## A table of sodium vacancies with their defect formation energy and maximum atomic spin moment

For 15 sodium vacancies, the table gives the defect formation energy and maximum atomic spin moment. These are calculated values, obtained with PBE in GPAW.

\begin{tabular}{lrrrr}
\hline
crystal & crystal structure & defect & defect formation energy (eV) & max. spin moment of an atom (μB) \\
\hline
NaCrSeS & R3m & Na vacancy, cell of 27 atoms & 2.0 & 2.75 \\
Na5AgF6 & P2/m & Na vacancy (site 3 of 3), cell of 23 atoms & 4.1 & 0.31 \\
Na2CaOF2 & P4/mmm & Na vacancy, cell of 23 atoms & 3.0 & 0.16 \\
Na6BrCl5 & Cmmm & Na vacancy (site 4 of 4), cell of 23 atoms & 4.6 & 0.16 \\
Na5Ag3O4 & I4/mmm & Na vacancy (10-fold site), cell of 23 atoms & 1.9 & 0.15 \\
Na5ReO6 & C2/m & Na vacancy (site 3 of 3), cell of 35 atoms & 3.6 & 0.12 \\
NaAgCl2 & P2/m & Na vacancy (site 2 of 2), cell of 23 atoms & 3.5 & 0.11 \\
NaO & P-62m & Na vacancy (site 1 of 2), cell of 35 atoms & 2.3 & 0.10 \\
Na2PtO2 & Immm & Na vacancy, −1.2\% biaxial strain in the (001) plane, cell of 34 atoms & 1.7 & 0.09 \\
NaInO2 & R-3m & Na vacancy, +2.4\% biaxial strain in the (0001) plane, cell of 27 atoms & 3.9 & 0.08 \\
NaS2 & I-42d & Na vacancy (4-fold site), cell of 23 atoms & 2.7 & 0.07 \\
Na3BN2 & P2\_1/c & Na vacancy (4-fold site), cell of 23 atoms & 2.3 & 0.07 \\
Na2SeO4 & Fddd & Na vacancy, cell of 27 atoms & 5.0 & 0.06 \\
KNaCl2 & R-3m & Na vacancy, cell of 27 atoms & 4.9 & 0.05 \\
NaH & I4/mmm & Na vacancy, +1\% biaxial strain in the (001) plane, cell of 31 atoms & 2.6 & 0.03 \\
\hline
\end{tabular}

The maximum atomic spin moment ranges from 0.03 μB for the Na vacancy in NaH up to 2.75 μB for the Na vacancy in NaCrSeS. The maximum atomic spin moment and the defect formation energy do not appear to be related in any clear way here. The defects are neutral, and their energies refer to atoms exchanged with the pure elements.